**Tabulated mean nearest-neighbour distance and formation energy of crystals that contain aluminium**

The following table contains calculated values of the mean nearest-neighbour distance and formation energy for 8 crystals that contain aluminium. The calculations were performed in MACE with MACE-MPA-0.

| crystal | structure | mean nearest-neighbour distance (Å) | formation energy (eV/atom) |
|---|---|---|---|
| AlGaIn2As4 | P3m1 | 2.53 | -0.3085 |
| AlGaIn2As3P | R3m | 2.52 | -0.3010 |
| Y3Ta2Al3O14 | C2 | 1.87 | -3.2534 |
| Al4CoNi3 | Pm | 2.43 | -0.5301 |
| Y2ScAlO6 | R3 | 2.03 | -3.4716 |
| YAlAu | half-Heusler | 2.88 | -0.5892 |
| AlCuO2 | P4mm | 1.92 | -1.4501 |
| Sc2Al3GaN6 | C2/m | 2.09 | -1.1581 |

Of the crystals in the table, AlGaIn2As3P has the highest formation energy, at -0.3010 eV/atom, and Y2ScAlO6 has the lowest, at -3.4716 eV/atom. In general, crystals with a larger mean nearest-neighbour distance also have a higher formation energy, although the relation is not strict. This does not hold for YAlAu and AlGaIn2As3P. The mean nearest-neighbour distance is 2.88 Å for YAlAu and 2.52 Å for AlGaIn2As3P, whereas the formation energy is -0.5892 eV/atom for YAlAu and -0.3010 eV/atom for AlGaIn2As3P, so that the formation energy of YAlAu is lower. Separating the 3 crystals that contain oxygen from the rest gives mean formation energies of -2.7250 eV/atom and -0.5774 eV/atom, respectively.